Lattice parameter a and density of states near the Fermi level of crystals of space group P4/mmm that contain aluminium

This entry covers 7 crystals of space group P4/mmm that contain aluminium. Their lattice parameter a and density of states near the Fermi level come from revPBE calculations run in SIESTA.

<table>
<tr><th>crystal</th><th>a (Å)</th><th>DOS within 0.2 eV of the Fermi level (states/eV per atom)</th></tr>
<tr><td>AlRuBi2O6</td><td>3.913</td><td>0.3</td></tr>
<tr><td>Al2Rh</td><td>4.292</td><td>0.4</td></tr>
<tr><td>TiAl</td><td>2.836</td><td>0.9</td></tr>
<tr><td>Al2Pt</td><td>4.240</td><td>0.4</td></tr>
<tr><td>Al2Cu</td><td>4.163</td><td>0.3</td></tr>
<tr><td>Al2NiCu</td><td>2.938</td><td>0.2</td></tr>
<tr><td>Al2Ir</td><td>4.302</td><td>0.3</td></tr>
</table>

Al2Ir has the largest lattice parameter a in the table, at 4.302 Å, and TiAl the smallest, at 2.836 Å. Sorting the crystals by lattice parameter a does not bring any clear order into the density of states near the Fermi level.